Sulfur-doped crystals: change in volume per atom, substitution energy and distance to the site's neighbours

This table lists 15 sulfur-doped crystals with their change in volume per atom, substitution energy and distance to the site's neighbours. All values were calculated with SevenNet-0 in SevenNet 0.13.0.

```
crystal	crystal structure	defect	change in volume (%)	substitution energy (eV)	mean distance to neighbours (Å)
PbF2	R-3m	S-doped, −3% biaxial strain in the (111) plane, cell of 24 atoms	5.3	4.312	3.016
AlIn5N6	P3m1	S-doped, cell of 36 atoms	2.8	-0.279	2.531
Sc4In3N7	C2/m	S-doped, cell of 28 atoms	4.2	0.937	2.529
ScInN2	Pmn2_1	S-doped, cell of 32 atoms	2.7	-0.393	2.474
Li6ClF5	P2/m	S-doped, cell of 24 atoms	4.4	5.030	2.406
Hf3TiC2N2	P4mm	S-doped, cell of 32 atoms	2.3	1.084	2.385
CaCuP	P6_3/mmc	S-doped, cell of 24 atoms	-0.2	-0.562	2.375
Al4SbP3	Cm	S-doped, cell of 32 atoms	-0.2	-0.459	2.373
BaRuO3	P6_3/mmc	S-doped, cell of 30 atoms	4.2	2.285	2.349
Li3N	P6/mmm	S-doped, cell of 32 atoms	4.7	-1.896	2.322
Zn5CdO6	P3m1	S-doped, cell of 48 atoms	2.1	2.016	2.260
Mn6Ni16P7	Fm-3m	S-doped, cell of 29 atoms	0.2	1.726	2.228
Si5GeN8	Pm	S-doped, cell of 28 atoms	4.1	3.129	2.140
LaCuO3	R-3c	S-doped, cell of 40 atoms	2.4	2.550	2.129
Si3N4	P6_3/m	S-doped, cell of 28 atoms	4.7	3.333	2.123
```

Of all entries, S-doped PbF2 has the largest distance to the site's neighbours (3.016 Å) and S-doped Si3N4 the smallest (2.123 Å). As far as this table goes, distance to the site's neighbours does not follow substitution energy in any clear way. The defects are neutral, and their energies are for atoms exchanged with the pure elements.